# Crystals that contain germanium: minimum optical phonon frequency and bulk modulus

The following table gathers 9 crystals that contain germanium. For each of them, the minimum optical phonon frequency and bulk modulus were obtained by calculation with PET-OMAD-S in UPET.

| crystal | structure | min. optical phonon at Γ (cm⁻¹) | bulk modulus (GPa) |
|---|---|---|---|
| GeSn2Pb5 | Pmm2 | 14.28 | 33.9 |
| CaYGeH | P-6m2 | 103.79 | 55.2 |
| Si3Ge4Pb | Pmm2 | 45.02 | 64.3 |
| ZrTiGe2 | P4/mmm | 70.70 | 114.4 |
| PdRuGe2 | Pmc2_1 | 92.44 | 164.0 |
| PdPtGe | Pm | 58.80 | 182.7 |
| Si4GeC5 | P3m1 | 128.89 | 206.1 |
| Si3Ge3N8 | C2 | 176.94 | 221.2 |
| Mo3Ge | Pm-3n | 135.62 | 233.5 |

Of all the crystals in the table, Si3Ge3N8 has the highest minimum optical phonon frequency, 176.94 cm⁻¹, and GeSn2Pb5 the lowest, 14.28 cm⁻¹. A higher bulk modulus mostly goes together with a higher minimum optical phonon frequency in this table, although some crystals depart from this. PdPtGe is an exception: its bulk modulus is higher than that of CaYGeH (182.7 GPa against 55.2 GPa), yet its minimum optical phonon frequency is lower, 58.80 cm⁻¹ against 103.79 cm⁻¹.